We calculated the band gap, maximum atomic orbital moment and maximum atomic spin moment of 6 crystals that contain magnesium. The method was PBEsol+SOC, and the program was VASP 6.6.1. Before these calculations, all structures had been relaxed with PBEsol. The calculations do not give the mean atomic mass. We obtain it from the formula.

| crystal | structure | band gap (eV) | mean atomic mass (u) | max. orbital moment of an atom (μB) | max. spin moment of an atom (μB) |
|---|---|---|---|---|---|
| La2MgMnO6 | R-3 | 1.673 | 45.3 | 0.020 | 2.642 |
| MgVO3 | Cmcm | 0.889 | 24.6 | 0.023 | 0.992 |
| MgV2ZnO6 | Amm2 | 0.790 | 28.8 | 0.024 | 1.007 |
| MgVSe2 | C2/m | 0.000 | 58.3 | 0.024 | 2.409 |
| Mg2CuHg3O6 | C2/m | 0.000 | 67.5 | 0.070 | 0.594 |
| GdMg2Pt9 | R-3m | 0.000 | 163.5 | 0.092 | 6.716 |

The table shows a trend. When the band gap is larger, the maximum atomic orbital moment is mostly smaller.